### Status of the elastic constant C13, mean nearest-neighbour distance and density calculations for crystals that contain zirconium

This report covers 9 crystals that contain zirconium. For each of them I calculated the elastic constant C13, mean nearest-neighbour distance and density with PET-OMat-S+D3(BJ) in UPET, and the table gives the values.

| crystal | structure | C13 (GPa) | mean nearest-neighbour distance (Å) | density (g/cm³) |
|---|---|---|---|---|
| ZrHfNi2Sn2 | R3m | 89.2 | 2.61 | 9.34 |
| ZrTiCo2P2 | P-4m2 | 113.9 | 2.37 | 6.32 |
| ZrHf2Se2S4 | P3m1 | 11.0 | 2.57 | 6.03 |
| ZrSn3Se8 | P-3m1 | 20.3 | 2.72 | 5.85 |
| BaSrZr2O6 | P4/mmm | 77.2 | 2.26 | 5.72 |
| Zr2Sn3Se5S5 | P3m1 | 14.1 | 2.63 | 5.08 |
| ZrHfSnS6 | P3m1 | 10.8 | 2.56 | 4.88 |
| Cs4ZrHfBr12 | R-3m | 8.8 | 2.90 | 4.53 |
| ZrS2 | CdI2 type | 11.4 | 2.56 | 3.94 |

I find the highest elastic constant C13 for ZrTiCo2P2, at 113.9 GPa, and the lowest elastic constant C13 for Cs4ZrHfBr12, at 8.8 GPa. I see a general tendency for a higher elastic constant C13 to go with a higher density. The trend fails for BaSrZr2O6 and ZrHf2Se2S4. BaSrZr2O6 leads in elastic constant C13, 77.2 GPa to 11.0 GPa, and yet its density of 5.72 g/cm³ is lower than the 6.03 g/cm³ of ZrHf2Se2S4.